**Volume per atom, density and bulk modulus across crystals of four elements**

Here we have 7 crystals of four elements, and for each one the volume per atom, density and bulk modulus were calculated with CHGNet 0.3.0+D3(BJ), using the chgnet package.

```
crystal     structure  volume per atom (Å³)  density (g/cm³)  bulk modulus (GPa)
RbKMnF4          I4mm                 17.44              3.5                  43
KMnTlF4          I4mm                 17.21              5.2                  43
Sc3In3WO12         R3                 12.01              6.2                 146
LiV4BiO12         P-1                 11.86              4.8                  65
Lu2NbVO8           C2                 11.67              7.4                 150
Li2TaSbO6          R3                 11.13              6.2                  67
ZrHfMo2O8        P2/m                 10.72              7.6                 239
```

ZrHfMo2O8 comes out with the highest density in the table, 7.6 g/cm³, while RbKMnF4 has the lowest, 3.5 g/cm³. There is a tendency here: where the density is higher, the bulk modulus is usually higher too. An exception is KMnTlF4: its density is higher than that of LiV4BiO12 (5.2 g/cm³ against 4.8 g/cm³), yet its bulk modulus is lower (43 GPa against 65 GPa). Calculations like these can't show whether every one of these crystals can be made, and some are known only on paper.